**Longitudinal speed of sound and formation energy across crystals that contain rubidium**

Here we have 15 crystals that contain rubidium, and the table gives their longitudinal speed of sound and formation energy as we calculate them with SevenNet-l3i5+D3(BJ) in SevenNet.

| crystal | longitudinal speed of sound (km/s) | formation energy (eV/atom) |
|---|---|---|
| Cs3Rb5O4 (Cm) | 2.113 | -1.0508 |
| RbHf2AlS5O (Amm2) | 4.993 | -1.6373 |
| Cs3RbO2 (R-3m) | 2.170 | -1.0791 |
| CsRbCl2 (P4/mmm) | 2.988 | -2.0760 |
| RbHf2AlS6 (P4/mmm) | 4.998 | -1.3417 |
| RbInH8N4 (P4/n) | 3.115 | -0.3407 |
| RbHf2AlO6 (P4/mmm) | 6.345 | -2.9580 |
| Rb3Mo2Cl9 (P6_3/mmc) | 2.730 | -1.5294 |
| Rb2TaNbO6 (I4mm) | 4.334 | -2.5323 |
| Rb3Cr2Cl9 (P6_3/mmc) | 2.863 | -1.6857 |
| Rb3W2Cl9 (P6_3/mmc) | 2.369 | -1.4526 |
| RbHf2AlS4O2 (Cmmm) | 5.408 | -1.8622 |
| RbGaH8N4 (P4/n) | 3.248 | -0.4357 |
| RbHf2AlSO5 (Pmmm) | 6.139 | -2.5455 |
| RbNaTa2O6 (P4/mmm) | 6.731 | -2.6632 |

If we scan the longitudinal speed of sound column, RbNaTa2O6 comes out on top and Cs3Rb5O4 ends up at the bottom. The table shows a clear tendency. Crystals whose formation energy is higher mostly have a longitudinal speed of sound that is lower. Compare RbHf2AlS6 with CsRbCl2. With -1.3417 eV/atom against -2.0760 eV/atom, RbHf2AlS6 has the higher formation energy, yet its longitudinal speed of sound of 4.998 km/s comes out higher than the 2.988 km/s we find for CsRbCl2. Rb3Cr2Cl9 2.863 km/s, Rb3Mo2Cl9 2.730 km/s, Rb3W2Cl9 2.369 km/s: we swap one element for the next one down its group, and the longitudinal speed of sound goes down at every step. If we split the table, the 5 crystals that contain aluminium average 5.577 km/s in longitudinal speed of sound, while the rest average 3.266 km/s.